Collected here are the density of states near the Fermi level and net spin moment per atom of 8 crystals of two elements, as obtained from WC calculations in PySCF 2.15.1. Before these calculations, all structures were relaxed with PBEsol. Derived from the formula alone, the mean atomic mass is not a calculated result.

```
crystal    structure  DOS within 0.2 eV of the Fermi level (states/eV per atom)  net moment per atom (μB)  mean atomic mass (u)
GdPt2    cubic Laves                                                       0.44                      0.00                   182
GdRh5         P6/mmm                                                       1.25                      1.18                   112
GdP        rock salt                                                       0.12                      3.50                    94
GdNi2    cubic Laves                                                       0.49                      0.00                    92
MoP      zinc blende                                                       1.07                      0.38                    63
CoCu         WC type                                                       0.91                      0.84                    61
CoSi       CsCl type                                                       0.77                      0.32                    44
FeB             Pnma                                                       0.75                      0.59                    33
```

Comparing density of states near the Fermi level with mean atomic mass across the table reveals no clear pattern. Of all the entries, GdRh5 reaches the highest density of states near the Fermi level and GdP the lowest density of states near the Fermi level, at 1.25 states/eV per atom and 0.12 states/eV per atom respectively.